## Results for crystals that contain selenium: band gap and mean nearest-neighbour distance

The band gap and mean nearest-neighbour distance of 9 crystals that contain selenium were computed with optB88-vdW. CP2K was used for all runs, and the table shows the results.

| crystal | band gap (eV) | mean nearest-neighbour distance (Å) |
|---|---|---|
| Re3SnSe2S6 (Pm) | 0.0 | 2.4451 |
| NbReSe2S2 (P-6m2) | 0.0 | 2.5208 |
| Sc2TeSe (R-3m) | 0.0 | 2.7786 |
| Mo2SeS3 (P-6m2) | 0.2 | 2.4470 |
| Cd6SeS5 (P3m1) | 0.6 | 2.5808 |
| WMoSe4 (Pmma) | 0.9 | 2.5605 |
| Ge3SnSe2S2 (Pm) | 1.0 | 2.5359 |
| Ge2SeS (Pmc2_1) | 1.2 | 2.5182 |
| LiAlSe2 (I-42d) | 3.0 | 2.4471 |

No clear link between the mean nearest-neighbour distance and the band gap appears in these results. A similar mean nearest-neighbour distance does not mean a similar band gap. Mo2SeS3 has 2.4470 Å and LiAlSe2 has 2.4471 Å, but their band gaps are 0.2 eV and 3.0 eV. Some of these crystals exist only on paper. The calculations do not show whether all of them can be made.